### Computed minimum direct gaps for a set of crystals that contain gallium

This entry collects the minimum direct gaps of 11 crystals that contain gallium. The values are results of PW91 calculations performed with GPAW. Before these calculations, the structures were relaxed with a different method, PBE. Unlike the other columns, the mean atomic mass requires no calculation, being fixed by the formula.

| crystal | structure | minimum direct gap (eV) | mean atomic mass (u) |
|---|---|---|---|
| AlGaInN3 | Cm | 1.19 | 42.26 |
| AlGa2InP4 | Cm | 1.02 | 50.64 |
| LuGa3O6 | Cm | 2.09 | 48.01 |
| AlGaS3 | C2/m | 1.19 | 38.58 |
| NaGaO2 | P6_3/mmc | 1.48 | 31.18 |
| GaCuO2 | P6_3/mmc | 1.47 | 41.32 |
| Sc2GaN3 | P-3m1 | 2.04 | 33.61 |
| ScGaO3 | R3c | 3.60 | 32.54 |
| GaInO3 | C2/m | 1.49 | 46.51 |
| Al2GaB3P3N3 | P31m | 1.04 | 24.25 |
| Sc2AlGaN4 | Cm | 1.56 | 30.33 |

For the crystals listed, knowledge of the mean atomic mass gives little indication of the minimum direct gap. The 3 crystals that contain scandium have a mean minimum direct gap of 2.40 eV, while the remaining crystals have a mean of 1.37 eV.